For 8 crystals of space group P-3m1, the c-axis lattice thermal conductivity at 300 K, basal-plane thermal expansion coefficient at 300 K and bulk modulus were calculated with PET-OMAD-S using UPET 0.3.1, and the results are given below.

```
crystal,c-axis lattice thermal conductivity at 300 K (W/(m K)),basal-plane thermal expansion coefficient at 300 K (×10⁻⁶/K),bulk modulus (GPa)
Sc2AlN3,19,7.9,221
Y2O3,4,8.3,147
SrMg2Sb2,6,9.2,38
SrMg2As2,6,11.6,48
BaMg2As2,4,14.5,47
SrZn2As2,4,14.5,58
Rb2PtC2,15,35.2,40
K2PdC2,13,37.1,36
```

Crystals with a higher bulk modulus mostly have a smaller basal-plane thermal expansion coefficient at 300 K. SrZn2As2 and SrMg2Sb2 break the pattern. The bulk modulus is 58 GPa for SrZn2As2 and 38 GPa for SrMg2Sb2, yet the basal-plane thermal expansion coefficient at 300 K of SrZn2As2, 14.5 ×10⁻⁶/K, is larger than the 9.2 ×10⁻⁶/K of SrMg2Sb2. The bulk modulus ranges from 36 GPa for K2PdC2 to 221 GPa for Sc2AlN3.